# A table of crystals of the Cu3Au type and their lattice parameter a and density

We calculated the lattice parameter a and density for 7 crystals of the Cu3Au type with revPBE+D3(BJ) in VASP, and the results are listed below.

| crystal | a (Å) | density (g/cm³) |
|---|---|---|
| In3As | 4.568 | 7.3 |
| ScGa3 | 4.027 | 6.5 |
| AlC3 | 3.167 | 3.3 |
| ScAl3 | 4.022 | 3.2 |
| ScRu3 | 3.870 | 10.0 |
| FeNi3 | 3.494 | 9.0 |
| Cu3Au | 3.691 | 12.8 |

Knowing the lattice parameter a of a crystal here does not tell you much about its density. The largest lattice parameter a belongs to In3As (4.568 Å), and the smallest to AlC3 (3.167 Å).